Point defects in crystals that contain magnesium: change in volume per atom, maximum gap near the Fermi level and distance to the site's neighbours

Each of the 10 point defects in crystals that contain magnesium below appears with its change in volume per atom, maximum gap near the Fermi level and distance to the site's neighbours, computed with PBEsol in VASP.

```
crystal,crystal structure,defect,change in volume (%),max. gap near the Fermi level (eV),mean distance to neighbours (Å)
MgO,rock salt,"Zn-doped, cell of 54 atoms",0.2,4.314,2.1321
MgZnSe2,R3m,12.5% P,-1.0,1.228,2.4404
Mg4ZnO5,Immm,"Cl-doped, cell of 50 atoms",4.2,3.014,2.3765
Mg2C3,Pnnm,"Ba-doped, cell of 30 atoms",5.9,1.263,2.6935
Mg3CdF8,Cmcm,"Na-doped, cell of 24 atoms",3.3,5.228,2.2070
Lu2MgS4,spinel,"Au-doped, cell of 28 atoms",-0.4,1.227,2.4609
MgZnO2,P3m1,12.5% Cu,-0.2,0.808,1.9834
MgSe,wurtzite,4.17% S,-0.6,2.542,2.4678
MgF2,P4_2/mnm,"Au-doped, cell of 24 atoms",5.2,2.271,2.2348
MgTe,wurtzite,5.56% Li,-0.6,2.413,2.7319
```

The change in volume per atom ranges from -1.0 % for MgZnSe2 with 12.5% P to 5.9 % for Ba-doped Mg2C3. No clear connection between distance to the site's neighbours and change in volume per atom appears in these data.